Below are 11 crystals of the Cu3Au type with their elastic constant C12, lattice parameter a and maximum zone-centre phonon frequency without LO shift. We computed them with PBEsol, using SIESTA 5.4.2.

```
crystal  C12 (GPa)  a (Å)  max. phonon at Γ, no LO shift (cm⁻¹)
La3Pb        37.63   5.03                                 118.8
NaPb3        29.39   4.87                                 148.8
NaSn3        35.20   4.70                                 174.1
MgIn3        40.50   4.58                                 180.2
GaRu3       244.97   3.80                                 233.2
NaGe3        44.40   4.26                                 243.2
TiNi3       172.24   3.54                                 255.9
LiIn3        30.49   4.49                                 257.9
ScGa3        54.84   4.06                                 269.6
NaZn3        44.66   4.04                                 279.9
FeNi3       209.93   3.49                                 300.8
```

Where the lattice parameter a is larger, the elastic constant C12 is usually lower. La3Pb and LiIn3 break the trend. With 5.03 Å, the lattice parameter a of La3Pb is larger than the 4.49 Å of LiIn3. The elastic constant C12 of La3Pb is higher, though: 37.63 GPa against 30.49 GPa. The elastic constant C12 goes down with each step down the group. The values are NaGe3 44.40 GPa, NaSn3 35.20 GPa, NaPb3 29.39 GPa.